## Lattice parameter c and lattice parameter b for a set of crystals of space group C2/m that contain sulfur

For each of 8 crystals of space group C2/m that contain sulfur, the table lists the lattice parameter c and lattice parameter b. These are computed values, obtained with PBE+D3(BJ) as implemented in CP2K.

```
crystal       c (Å)  b (Å)
SnSeS        6.5577  3.799
InSbS3       6.6806  3.854
Sb2As2Te3S3  6.9429  3.988
Sb4Te3S3     6.9590  4.099
Bi2Sb2Te3S3  7.1708  4.132
BiSbS3       8.6299  3.869
CsLuS2O8     8.6361  5.418
Sn3Se2S4     8.6771  3.764
```

Sorting the crystals by lattice parameter b does not bring the lattice parameter c into any recognisable order. No crystal in the table exceeds the lattice parameter b of CsLuS2O8, which is 5.418 Å, and none falls below that of Sn3Se2S4, which is 3.764 Å. Two crystals of nearly equal lattice parameter b, InSbS3 at 3.854 Å and BiSbS3 at 3.869 Å, have a clearly different lattice parameter c, namely 6.6806 Å and 8.6299 Å.